### Substitution energy, distance to the site's neighbours and change in volume per atom across silicon-doped crystals

In this section we look at 8 silicon-doped crystals, whose substitution energy, distance to the site's neighbours and change in volume per atom were calculated with PET-OMat-S in UPET and are given in the table below.

```
crystal     crystal structure                                                              defect  substitution energy (eV)  mean distance to neighbours (Å)  change in volume (%)
RbKAl2F8                 Cmmm                                          Si-doped, cell of 24 atoms                       5.1                            1.770                  1.29
LiP5                   Pna2_1                                          Si-doped, cell of 24 atoms                       1.3                            2.303                  0.04
GaAlAs2                   R3m                                          Si-doped, cell of 28 atoms                       1.3                            2.417                 −0.23
GaBP2                     R3m  Si-doped, +1% biaxial strain in the (0001) plane, cell of 28 atoms                       0.2                            2.244                 −0.56
AlGa2InP4               P-42m                                          Si-doped, cell of 32 atoms                       0.8                            2.307                 −0.68
Be2Al3GaO8                 Pm                                          Si-doped, cell of 42 atoms                       1.5                            1.666                 −0.72
BaGa2H2                 P-3m1                                          Si-doped, cell of 30 atoms                       0.3                            1.571                 −0.74
GaIn2As2P                P3m1                                          Si-doped, cell of 24 atoms                       0.4                            2.396                 −2.22
```

In this table, the change in volume per atom and the distance to the site's neighbours show no clear relation to each other. If we separate out the 4 crystals that contain phosphorus, their mean distance to the site's neighbours comes to 2.312 Å, compared with 1.856 Å for the others.